# Crystals of space group Im-3m that contain silicon and their calculated formation energy and lattice parameter a

The following table holds calculated values. It gives the formation energy and lattice parameter a for 9 crystals of space group Im-3m that contain silicon. The calculations used PBE in VASP. The column for mean atomic mass needs no calculation. It is taken from the chemical formula.

```
crystal      mean atomic mass (u)  formation energy (eV/atom)  a (Å)
Er4CoSi12                   62.65                       -0.28   8.23
Tb4Mn7Si6                   69.93                       -0.41   8.28
Mn4Co6IrSi6                 54.95                       -0.41   7.46
Al3Co3Si4                   37.01                       -0.46   8.10
Dy3Co6Si2                   81.57                       -0.46   8.71
Er3Co6Si2                   82.87                       -0.49   8.67
Pr4Ni7Si6                   67.24                       -0.56   8.33
Dy3Ni6Si2                   81.44                       -0.66   8.75
Dy4CoRh6Si6                 87.94                       -0.94   8.28
```

The largest lattice parameter a belongs to Dy3Ni6Si2. The smallest lattice parameter a belongs to Mn4Co6IrSi6. The table shows a tendency. The lattice parameter a mostly grows with the mean atomic mass.

Compare Dy4CoRh6Si6 with Dy3Ni6Si2. The mean atomic mass is higher for Dy4CoRh6Si6 (87.94 u against 81.44 u). The lattice parameter a is smaller for Dy4CoRh6Si6 (8.28 Å against 8.75 Å). This runs against the tendency. The mean lattice parameter a is 8.58 Å for the 3 crystals that contain dysprosium. It is 8.18 Å for all other crystals.